## Results for the elastic constant C13 and longitudinal speed of sound of crystals that contain tungsten

Calculations with r2SCAN in the unnamed plane-wave code gave the elastic constant C13 and longitudinal speed of sound for 11 crystals that contain tungsten, which are tabulated below. The column for mean atomic mass followed from the composition alone and did not depend on the calculations.

\begin{tabular}{lrrrr}
\hline
crystal & structure & C13 (GPa) & mean atomic mass (u) & longitudinal speed of sound (km/s) \\
\hline
WSi2 & P6\_222 & 149 & 80 & 6.79 \\
Nb2W2C3 & I4/mmm & 133 & 84 & 6.66 \\
Al5RhWMo & P4/mmm & 122 & 65 & 6.08 \\
TiW2 & CdI2 type & 181 & 139 & 4.96 \\
TiWC & I-4m2 & 137 & 81 & 5.94 \\
WO3 & P6/mmm & 36 & 58 & 7.45 \\
WSi2 & P6\_422 & 149 & 80 & 6.78 \\
Nb5WMo4 & P4/mmm & 143 & 103 & 5.70 \\
W2SiC & P4/mmm & 131 & 102 & 5.38 \\
TaAl5CuW & P4/mmm & 75 & 70 & 6.09 \\
BaWO4 & I4\_1/a & 44 & 64 & 3.94 \\
\hline
\end{tabular}

The elastic constant C13 ranged from 36 GPa for WO3 to 181 GPa for TiW2. The data showed a general tendency for the elastic constant C13 to be higher where the mean atomic mass was higher. One deviation concerned W2SiC and WSi2 (P6_222). Although W2SiC had the higher mean atomic mass, with 102 u against 80 u, its elastic constant C13 (131 GPa) was lower than that of WSi2 (P6_222) (149 GPa).